We calculated density and mean nearest-neighbour distance for 9 crystals of space group C2/m. The method was PBEsol. The program was the unnamed code. The results are listed below.

| crystal | density (g/cm³) | mean nearest-neighbour distance (Å) |
|---|---|---|
| Na2Cu4S3 | 4.56 | 2.39 |
| V6Al5Ga | 5.13 | 2.62 |
| Y3Sc4N7 | 5.15 | 2.25 |
| InAlN2 | 6.63 | 2.11 |
| TiTaNbO6 | 6.83 | 1.97 |
| Ti3NbMn4 | 7.28 | 2.55 |
| Ta2NbTe6 | 8.83 | 2.73 |
| Ta2CrC3 | 12.15 | 2.12 |
| IrRu | 17.79 | 2.67 |

The densities and the mean nearest-neighbour distances in this table are not clearly related. The density ranges from 4.56 g/cm³ for Na2Cu4S3 to 17.79 g/cm³ for IrRu.